I calculated the density, volume per atom and formation energy of 15 crystals of two elements with SevenNet-l3i5+D3(BJ), using SevenNet, and collected the results in the table below.

```
crystal             density (g/cm³)  volume per atom (Å³)  formation energy (eV/atom)
H2O (P4_2nm)                   1.61                 6.176                     -1.0272
Al2O3 (Pbcn)                   4.03                 8.401                     -3.0239
Ge3N4 (Fd-3m)                  6.45                10.067                     -0.1304
ZrO2 (Pca2_1)                  5.88                11.603                     -3.3945
Ge3N4 (P6_3/m)                 5.21                12.472                     -0.1910
In2O3 (R-3c)                   7.07                13.040                     -1.6446
HfO2 (CdI2 type)               8.46                13.780                     -3.3537
GeO2 (P4_12_12)                3.97                14.585                     -1.6390
SnC (zinc blende)              6.73                16.120                      0.7034
BaH2 (P6_3/mmc)                4.61                16.730                     -0.5437
CdS (NiAs type)                5.93                20.224                     -0.6005
SiO2 (I-4m2)                   1.57                21.206                     -2.7507
HfO2 (P6_222)                  4.70                24.777                     -3.2188
AlSe (C2/m)                    3.50                25.142                     -0.5931
InAs (zinc blende)             5.50                28.624                     -0.1700
```

In this table I see no clear relation between the formation energy and the volume per atom. In this table SnC reaches the highest formation energy, 0.7034 eV/atom, while ZrO2 has the lowest formation energy, -3.3945 eV/atom.